Here are mean nearest-neighbour distance and band gap for 17 crystals that contain oxygen. None of these are measured. They were calculated with revPBE+D3(BJ) in CP2K 2026.2. The mean atomic mass is not a calculated result. It follows from the formula.

```
crystal               mean atomic mass (u)  mean nearest-neighbour distance (Å)  band gap (eV)
Ba3Ca3GaBiO2 (P-4m2)                  84.3                                 2.72           0.00
SrHg2SnO5 (P3m1)                      76.4                                 2.31           0.00
Li3InO2 (Cmme)                        27.9                                 1.92           0.00
InPbO2 (P4/mmm)                       88.5                                 2.55           0.00
AuIO4 (I-42m)                         64.6                                 2.00           0.00
MgCdO2 (P4/mmm)                       42.2                                 2.28           0.39
Zn3CdO4 (Pm)                          46.6                                 2.01           0.41
Na2O (Pn-3m)                          20.7                                 2.17           0.79
SnO2 (I4_1/amd)                       50.2                                 2.09           1.08
KCdCO3F (P-6m2)                       32.9                                 1.78           1.92
GeO2 (I4_1/amd)                       34.9                                 1.88           2.00
Mg3ZnO4 (Pm-3m)                       25.3                                 2.12           2.29
AlInO3 (R3c)                          38.0                                 1.94           2.33
KNO2 (Cm)                             21.3                                 1.67           2.52
SiGeO4 (P321)                         27.5                                 1.67           3.75
CaO (rock salt)                       28.0                                 2.40           3.76
Al2O3 (Cmcm)                          20.4                                 1.86           4.70
```

Crystals with a higher mean atomic mass mostly have a smaller band gap. Compare SnO2 with Li3InO2. SnO2 has the higher mean atomic mass: 50.2 u against 27.9 u. Its band gap is larger, though: 1.08 eV against 0.00 eV. Compare Li3InO2 and CaO. The mean atomic mass is almost equal (27.9 u, 28.0 u). The band gap is not (0.00 eV, 3.76 eV).